### Results for films with (010) faces: ionisation energy, electron affinity and minimum direct gap

This table holds calculated values of the ionisation energy, electron affinity and minimum direct gap for 11 films with (010) faces, obtained with HSE06@PBE in GPAW. The crystal structures come from an earlier relaxation with PBEsol.

```
crystal         crystal structure              film  ionisation energy (eV)  electron affinity (eV)  minimum direct gap (eV)
AgBi2S3Cl(010)             P2_1/m             9.9 Å                   5.918                   3.846                     2.16
SrSnO2(010)                P2_1/m             4.4 Å                   5.117                   2.107                     3.05
GaHO2(010)                   Pnma             4.5 Å                   9.861                   5.291                     4.64
RbTlTe(010)                  Pnma            10.2 Å                   4.127                   2.295                     1.84
Ta2O5(010)                   Cmmm            19.5 Å                   6.817                   4.024                     3.87
Si3Ge(010)                   Imm2  19.2 Å, H-capped                   4.658                   3.605                     1.13
GaIn2AsP2(010)               Imm2             6.1 Å                   5.241                   4.264                     1.43
PbCl2(010)                   Pnma             6.7 Å                   7.847                   4.229                     3.62
GeSnO4(010)                  Cmmm            13.1 Å                   8.787                   6.280                     2.58
Bi2Se3(010)                  Pnma             8.2 Å                   5.864                   4.052                     1.86
InAlN2(010)                Pmc2_1             5.8 Å                   6.060                   3.792                     2.51
```

The table shows a general tendency for the minimum direct gap to increase along with the ionisation energy, although not in every case. The tendency does not hold for AgBi2S3Cl(010) and SrSnO2(010). With 5.918 eV against 5.117 eV, AgBi2S3Cl(010) has the higher ionisation energy, yet its minimum direct gap is smaller: 2.16 eV against 3.05 eV. GaHO2(010) has the largest minimum direct gap in the table, 4.64 eV, and Si3Ge(010) has the smallest, 1.13 eV.